# Crystals of space group P3m1: calculated maximum zone-centre phonon frequency without LO shift, formation energy and Young's modulus

Here we present maximum zone-centre phonon frequency without LO shift, formation energy and Young's modulus for 11 crystals of space group P3m1, all calculated with r2SCAN+rVV10 in the unnamed code.

| crystal | max. phonon at Γ, no LO shift (cm⁻¹) | formation energy (eV/atom) | Young's modulus (GPa) |
|---|---|---|---|
| Cd2AsI | 215.4 | -0.39 | 23.24 |
| In4Se3S | 267.0 | -0.67 | 39.50 |
| Sn3TeSeS | 195.9 | -0.39 | 46.20 |
| Al4Se3S | 471.5 | -0.87 | 48.26 |
| TiAsCl | 328.1 | -1.13 | 51.86 |
| Zr2SeS3 | 340.9 | -1.80 | 61.15 |
| Zn2TeSe | 214.3 | -0.64 | 68.68 |
| Al3As2P | 436.8 | -0.64 | 117.75 |
| AlGaPN | 678.4 | -0.51 | 148.04 |
| Al3NiPt | 390.8 | -0.83 | 225.65 |
| YAlInN3 | 653.7 | -1.00 | 253.30 |

The Young's modulus ranges from 23.24 GPa for Cd2AsI to 253.30 GPa for YAlInN3. As a general tendency, the Young's modulus is higher in crystals whose maximum zone-centre phonon frequency without LO shift is higher. For Al4Se3S and Zn2TeSe the pattern is reversed: Al4Se3S leads in maximum zone-centre phonon frequency without LO shift (471.5 cm⁻¹ against 214.3 cm⁻¹), yet its Young's modulus is lower (48.26 GPa against 68.68 GPa). On average, the Young's modulus is 158.60 GPa for the 5 crystals that contain aluminium and 48.44 GPa for the others.